**Formation energies across crystals of space group R3m**

We calculate the formation energies of 6 crystals of space group R3m with r2SCAN, running GPAW, and collect the results in this table. The mean atomic mass column needs only the formula of each crystal, not a calculation.

| crystal | mean atomic mass (u) | formation energy (eV/atom) |
|---|---|---|
| GaInSe2 | 85.6 | -0.47 |
| In2SbP | 95.6 | -0.26 |
| CsRb3Au7Sn2 | 154.3 | -0.40 |
| Al3AsS3 | 36.0 | -0.08 |
| Ti4Co7Si3Ge3 | 53.3 | -0.56 |
| SiGeSn2 | 84.5 | 0.19 |

SiGeSn2 has the highest formation energy in the table, at 0.19 eV/atom, and Ti4Co7Si3Ge3 has the lowest, at -0.56 eV/atom. In these data, the mean atomic mass does not follow the formation energy in any clear way.